The table lists the gap between filled and empty levels and defect formation energy of 16 selenium vacancies. All values were calculated with PBE in VASP.

```
crystal     crystal structure                                                                               defect  gap between filled and empty levels (eV)  defect formation energy (eV)
Mn2TeSe                    Cm                                                         Se vacancy, cell of 31 atoms                                     0.589                           3.8
RbLuSe2                  R-3m                                                         Se vacancy, cell of 27 atoms                                     0.289                           4.5
PtSn2Se3S3                  –                                    Se vacancy (site 1 of 3), sheet, cell of 26 atoms                                     0.508                           1.6
Ga2SeS                      –                                                  Se vacancy, sheet, cell of 35 atoms                                     0.965                           2.4
ZnCdSeS                  P3m1                                          Se vacancy (next to 4 Zn), cell of 35 atoms                                     0.899                           3.3
NaCrSe2                  R-3m                                                         Se vacancy, cell of 27 atoms                                     0.000                           2.7
Ga2TeSe                     –                                                  Se vacancy, sheet, cell of 35 atoms                                     0.494                           3.1
LiPSe2                     Cc  Se vacancy (2-fold site), +2.4% biaxial strain in the (100) plane, cell of 31 atoms                                     0.955                           1.0
GeSe2                       –                                                  Se vacancy, sheet, cell of 35 atoms                                     0.000                          -0.4
HgCdSe2                  P3m1                                 Se vacancy (next to 1 Cd and 3 Hg), cell of 35 atoms                                     0.532                           1.4
In2SeS                      –                                                  Se vacancy, sheet, cell of 35 atoms                                     0.914                           2.0
Cd4Se3S                 P-43m                                                         Se vacancy, cell of 31 atoms                                     1.044                           2.7
Cd5TeSe4                  R3m                                           Se vacancy (site 1 of 4), cell of 29 atoms                                     0.456                           2.7
Bi2Se2O                     –                                    Se vacancy (4-fold site), sheet, cell of 19 atoms                                     0.499                           1.0
WSe2                        –                                                  Se vacancy, sheet, cell of 35 atoms                                     1.173                           2.7
ZnHgTeSe                 Pmm2                Se vacancy, +0.5% biaxial strain in the (100) plane, cell of 31 atoms                                     0.477                           1.8
```

The mean gap between filled and empty levels is 0.866 eV among the 5 crystals that contain sulfur and 0.497 eV among the others. There is no obvious link between the defect formation energy and the gap between filled and empty levels here.

Defect energies refer to neutral defects, with atoms exchanged with the pure elements.